The following table contains calculated values of the electron affinity and minimum direct gap for 6 films with (0001) faces that contain oxygen. The calculations were performed in VASP with HSEsol. The crystal structures used here had previously been relaxed with PBEsol.

```
crystal         crystal structure    film  electron affinity (eV)  minimum direct gap (eV)
Al2O3(0001)                  R-3c   8.7 Å                    1.50                     6.52
MgGeO3(0001)                  R-3   9.2 Å                    1.64                     5.60
Lu2O3(0001)                 P-3m1  11.4 Å                    2.44                     5.37
SiO2(0001)                 P3_121  10.9 Å                    4.31                     5.41
Mg2Pt3O8(0001)               R-3m  14.5 Å                    5.19                     2.99
SnO2(0001)                 P3_221  10.4 Å                    5.31                     3.32
```

In general, crystals with a larger electron affinity have a smaller minimum direct gap, although the relation is not strict. One exception is SiO2(0001), compared with Lu2O3(0001). Although the electron affinity of SiO2(0001) is larger (4.31 eV against 2.44 eV), its minimum direct gap (5.41 eV) is larger than that of Lu2O3(0001) (5.37 eV). The electron affinity ranges from 1.50 eV for Al2O3(0001) to 5.31 eV for SnO2(0001).